Results on surface energy and mean nearest-neighbour distance for films with (010) faces

The table below lists surface energy and mean nearest-neighbour distance for 19 films with (010) faces, all calculated at the CHGNet 0.3.0 level with the chgnet package.

```
crystal          crystal structure    film  surface energy (J/m²)  mean nearest-neighbour distance (Å)
InAlN2(010)                 Pmc2_1   5.8 Å                  0.821                               1.9473
Al2Se3(010)                     Cc  10.0 Å                  0.226                               2.3963
WMo(010)                      Cmmm   8.9 Å                  2.075                               2.6874
ZrO2(010)                   P2_1/c  10.5 Å                  1.577                               2.0644
NbAlO4(010)                   Cmmm   9.7 Å                  0.400                               1.9175
FeB(010)                      Pnma   4.4 Å                  1.795                               1.9119
Zn3SeS2(010)                  Imm2  17.3 Å                  0.350                               2.3515
Nb2O5(010)                    Pmmn  12.9 Å                  0.440                               1.8889
MgV2O6(010)                   C2/m   6.9 Å                  0.316                               1.7470
TiNbO4(010)                   Cmmm  10.2 Å                  0.371                               1.9450
NiSi(010)                     Pnma   5.1 Å                  1.409                               2.2625
MnCuAs(010)                   Pnma   3.7 Å                  0.566                               2.4648
Sr2ZnWO6(010)               P2_1/c   8.4 Å                  0.900                               2.0006
ZnCd3Se2S2(010)                 Cm   8.4 Å                  0.182                               2.4589
YNi(010)                      Pnma   6.1 Å                  0.890                               2.6193
HfWO4(010)                    Cmmm   3.5 Å                  1.127                               2.0516
AlB2N3(010)                     Cc   8.0 Å                  1.199                               1.5035
Li2TiCoO4(010)                C2/m   7.4 Å                  0.819                               1.9335
Si4GeC3(010)                    Cm   6.4 Å                  1.156                               1.9144
```

At 2.6874 Å, the mean nearest-neighbour distance of WMo(010) is the largest in the set, while AlB2N3(010) comes lowest with 1.5035 Å. Here, surface energy seems unrelated to mean nearest-neighbour distance. For InAlN2(010) and FeB(010), the mean nearest-neighbour distance is about the same (1.9473 Å, 1.9119 Å), while the surface energy differs clearly (0.821 J/m², 1.795 J/m²).